For 8 crystals of two elements, we calculated density, volume per atom and formation energy with PET-MAD-S 1.6+D3(BJ) in UPET 0.3.1. The results are in the table.

| crystal | density (g/cm³) | volume per atom (Å³) | formation energy (eV/atom) |
|---|---|---|---|
| SrF2 (fluorite) | 4.3 | 16.1 | −4.31 |
| ScN (rock salt) | 4.4 | 11.1 | −2.32 |
| HfCl4 (P2/c) | 3.9 | 27.2 | −2.16 |
| ZrS2 (P2_1/c) | 4.2 | 20.5 | −1.85 |
| CdCl2 (P-4m2) | 3.6 | 27.8 | −1.31 |
| GaS (P6_3mc) | 4.0 | 21.4 | −0.85 |
| GaP (wurtzite) | 4.2 | 19.9 | −0.51 |
| As2S3 (P-1) | 3.3 | 24.7 | −0.24 |

A higher density tends to go with a smaller volume per atom. Not all crystals follow this. HfCl4 has a higher density than As2S3, 3.9 g/cm³ against 3.3 g/cm³. Its volume per atom, 27.2 Å³, is still larger than the 24.7 Å³ of As2S3. HfCl4 is denser than As2S3 even with a larger volume per atom. Its atoms weigh 64.1 u on average, against 49.2 u for As2S3. Density is the mean atomic mass over the volume per atom, so the heavier atoms decide it.